### Calculated values of minimum optical phonon frequency and volume per atom for crystals of space group Pmm2

Calculated minimum optical phonon frequency and volume per atom of 8 crystals of space group Pmm2 are collected in the table. All values were obtained with PET-OMAD-S in UPET.

```
crystal    min. optical phonon at Γ (cm⁻¹)  volume per atom (Å³)
ZrSi3Ge4                             -41.0                  23.0
KScTeS                                27.7                  35.7
ScGa2Mo                               29.7                  16.6
AlGa3SbN3                             30.2                  15.4
CdAg5Pb2                              36.3                  20.2
Mg6GaSb                               63.5                  21.6
Nb2AsP                                72.3                  16.4
Al2Ga2PN3                            111.4                  12.8
```

The minimum optical phonon frequency spans from -41.0 cm⁻¹ for ZrSi3Ge4 to 111.4 cm⁻¹ for Al2Ga2PN3. A larger volume per atom is, in most cases, accompanied by a lower minimum optical phonon frequency. Mg6GaSb departs from this trend. Its volume per atom is larger than that of ScGa2Mo (21.6 Å³ against 16.6 Å³), yet its minimum optical phonon frequency is higher (63.5 cm⁻¹ against 29.7 cm⁻¹). Where the table lists a negative phonon frequency, the frequency is imaginary, and the structure is unstable in the form considered.